Calculations with RPBE in SIESTA gave the degree of spin polarisation near the Fermi level, density of states near the Fermi level and maximum atomic spin moment of the 7 crystals that contain iron listed here. Before these calculations, the structures had been relaxed with PBEsol. Unlike the other columns, the mean atomic mass was obtained from the formula alone.

```
crystal      structure  degree of spin polarisation (%)  mean atomic mass (u)  DOS within 0.2 eV of the Fermi level (states/eV per atom)  max. spin moment of an atom (μB)
FeRh         CsCl type                               80                    79                                                       0.93                              3.18
FeNi           WC type                               55                    57                                                       0.79                              2.51
MnFe3Pd2Pt2       Pmmm                               52                   103                                                       0.95                              3.32
MnFe3Ni2Pt2       Pmmm                               46                    91                                                       0.86                              3.20
FeNiPt2           Pmmm                               46                   126                                                       0.99                              3.07
Mn2Fe2Co          C2/m                               27                    56                                                       1.23                              2.28
Fe2PdRu           Pmmm                                2                    80                                                       1.06                              2.39
```

FeRh had the highest degree of spin polarisation near the Fermi level in the table (80 %), and Fe2PdRu had the lowest degree of spin polarisation near the Fermi level (2 %). As a tendency, the degree of spin polarisation near the Fermi level was lower for crystals with a higher density of states near the Fermi level. Against this tendency, the degree of spin polarisation near the Fermi level of MnFe3Pd2Pt2 (52 %) was higher than that of MnFe3Ni2Pt2 (46 %), even though its density of states near the Fermi level was higher (0.95 states/eV per atom against 0.86 states/eV per atom).